# Results table: mean nearest-neighbour distance and effective electron mass of crystals that contain aluminium

Below are 6 crystals that contain aluminium with their mean nearest-neighbour distance and effective electron mass, as calculated using VASP 6.6.1 with PBE. Unlike the other columns, the mean atomic mass is taken from the formula rather than calculated.

| crystal | structure | mean nearest-neighbour distance (Å) | electron mass (mₑ) | mean atomic mass (u) |
|---|---|---|---|---|
| Al2CdTe4 | spinel | 2.832 | 0.05 | 96.7 |
| Sc3AlGa4S12 | R3 | 2.404 | 0.27 | 41.3 |
| Al2Ga5BiO12 | R3 | 1.955 | 0.47 | 40.2 |
| Al3GaIn2N6 | P3m1 | 1.952 | 0.18 | 38.7 |
| CdAl2O4 | spinel | 1.986 | 0.29 | 32.9 |
| CaLiAlF6 | P-31c | 1.907 | 0.59 | 20.9 |

The largest mean nearest-neighbour distance in the table belongs to Al2CdTe4 (2.832 Å), the smallest to CaLiAlF6 (1.907 Å). Where mean atomic mass is higher, mean nearest-neighbour distance is usually larger too. One exception: Al2Ga5BiO12 has the higher mean atomic mass (40.2 u against 32.9 u for CdAl2O4), yet its mean nearest-neighbour distance (1.955 Å) is smaller than that of CdAl2O4 (1.986 Å).